**Calculated values: maximum gap near the Fermi level, substitution energy and distance to the site's neighbours of point defects in crystals that contain cadmium**

For 9 point defects in crystals that contain cadmium, the table gives the maximum gap near the Fermi level, substitution energy and distance to the site's neighbours as calculated with PBE in GPAW.

| crystal | crystal structure | defect | max. gap near the Fermi level (eV) | substitution energy (eV) | mean distance to neighbours (Å) |
|---|---|---|---|---|---|
| ZnCd3Te4 | P-43m | As-doped, cell of 32 atoms | 0.658 | 1.336 | 2.574 |
| Cd3SeS2 | P3m1 | Al-doped, cell of 36 atoms | 0.865 | 0.167 | 2.444 |
| ZnCd2S3 | P3m1 | Ga-doped, cell of 24 atoms | 0.813 | 0.988 | 2.490 |
| ZnCdSe2 | P3m1 | Te-doped, cell of 36 atoms | 0.548 | 0.645 | 2.731 |
| CdPtF6 | R-3 | Sn-doped, cell of 32 atoms | 2.045 | -5.560 | 1.992 |
| ZnCdSeS | R3m | Ga-doped, cell of 28 atoms | 0.653 | 0.938 | 2.554 |
| Cd2HgS3 | Imm2 | Cl-doped, cell of 30 atoms | 0.531 | -0.044 | 2.905 |
| CdTe | zinc blende | Sb-doped, cell of 32 atoms | 0.525 | 1.538 | 2.778 |
| CaCdF4 | P4/mmm | Na-doped, cell of 24 atoms | 4.682 | 1.330 | 2.473 |

The crystals with a larger maximum gap near the Fermi level mostly have a smaller distance to the site's neighbours. One exception is As-doped ZnCd3Te4, whose maximum gap near the Fermi level (0.658 eV) is larger than that of Ga-doped ZnCdSeS (0.653 eV) while its distance to the site's neighbours (2.574 Å) is larger than that of Ga-doped ZnCdSeS (2.554 Å). The distance to the site's neighbours is largest for Cl-doped Cd2HgS3 (2.905 Å) and smallest for Sn-doped CdPtF6 (1.992 Å).